For 13 crystals that contain nitrogen I calculated the mean nearest-neighbour distance and density of states near the Fermi level with AM05, running the calculations in SIESTA. The table lists the results. The mean atomic mass follows from the chemical formula alone, so it is not a computed result.

```
crystal   structure  mean nearest-neighbour distance (Å)  DOS within 0.2 eV of the Fermi level (states/eV per atom)  mean atomic mass (u)
Hf3C2N       I4/mmm                                2.278                                                      0.196                    96
ZrHf4N5        R-3m                                2.244                                                      0.297                    88
Ta2NbCN2      P-6m2                                2.215                                                      0.391                    82
TaVN           P3m1                                2.051                                                      0.460                    82
WMoN2      P6_3/mmc                                2.149                                                      0.342                    77
Ta2Nb3N5       C2/m                                2.161                                                      0.392                    71
YIn4N5       I4/mmm                                2.307                                                      0.132                    62
NbN        wurtzite                                1.976                                                      0.290                    53
Nb2CN          R-3m                                2.189                                                      0.310                    53
Zr2CN          C2/m                                2.295                                                      0.255                    52
TiVMoN3        Imm2                                2.059                                                      0.625                    39
Ti2N       I4_1/amd                                2.036                                                      0.418                    37
ZrTi4N5        Immm                                2.110                                                      0.390                    35
```

As a rule, the mean nearest-neighbour distance is smaller where the density of states near the Fermi level is higher, though not in every case. Compare Ta2Nb3N5 with NbN. With 0.392 states/eV per atom against 0.290 states/eV per atom, Ta2Nb3N5 has a higher density of states near the Fermi level, yet its mean nearest-neighbour distance of 2.161 Å is larger than the 1.976 Å of NbN.